In the table that follows, 15 crystals of space group I-4 that contain arsenic are listed together with their volume per atom, band gap and density. These values were not measured but calculated, with r2SCAN in VASP.

| crystal | volume per atom (Å³) | band gap (eV) | density (g/cm³) |
|---|---|---|---|
| ScAsO4 | 22.56 | 5.357 | 2.3 |
| Al5AsP4 | 20.93 | 1.882 | 2.6 |
| MgZnSi2As4 | 22.44 | 1.489 | 4.1 |
| Zn2SiSnAs4 | 23.33 | 0.975 | 5.1 |
| Be2SiSnAs4 | 20.59 | 0.951 | 4.7 |
| Be2SiGeAs4 | 19.39 | 0.866 | 4.5 |
| CuAg2AsS4 | 20.93 | 0.618 | 4.8 |
| MgZnSn2As4 | 26.45 | 0.596 | 4.9 |
| AlIn2AsN4 | 14.14 | 0.501 | 5.7 |
| Zn2GeSnAs4 | 23.92 | 0.459 | 5.4 |
| BeCuSn2As4 | 23.01 | 0.000 | 5.5 |
| Pd3As | 15.36 | 0.000 | 10.7 |
| ZnCdSnPbAs4 | 27.55 | 0.000 | 6.1 |
| Cd2GeSnAs4 | 26.84 | 0.000 | 5.5 |
| Hg2GeSnAs4 | 26.98 | 0.000 | 6.9 |

In most cases, a crystal with a larger band gap than another had a lower density. One exception was Zn2SiSnAs4: its band gap was larger than that of Be2SiGeAs4 (0.975 eV against 0.866 eV), yet its density, 5.1 g/cm³, was higher than the 4.5 g/cm³ of Be2SiGeAs4.